## Crystals that contain lanthanum: density and volume per atom

For 10 crystals that contain lanthanum, the density and volume per atom were computed at the rev-vdW-DF2 level with CP2K. The table gives the results.

| crystal | structure | density (g/cm³) | volume per atom (Å³) |
|---|---|---|---|
| La2AlPtSn2 | Imm2 | 7.54 | 27.080 |
| LaRhGe3 | I4mm | 7.41 | 20.600 |
| LaPbTe2 | P4/mmm | 7.06 | 35.333 |
| LaN | rock salt | 6.77 | 18.739 |
| LaTaP2I2 | R-3m | 6.75 | 26.069 |
| LaTe | rock salt | 6.48 | 34.136 |
| LaZn | CsCl type | 6.38 | 26.599 |
| LaRhSi3 | I4mm | 5.92 | 18.286 |
| La2Ti2O7 | Cmc2_1 | 5.74 | 12.774 |
| LaP | rock salt | 5.11 | 27.610 |

Across the table, the volume per atom and the density vary without a clear connection. To obtain density, divide the mean atomic mass by the volume per atom. When these are given in u and Å³, a factor of 1.6605 yields g/cm³.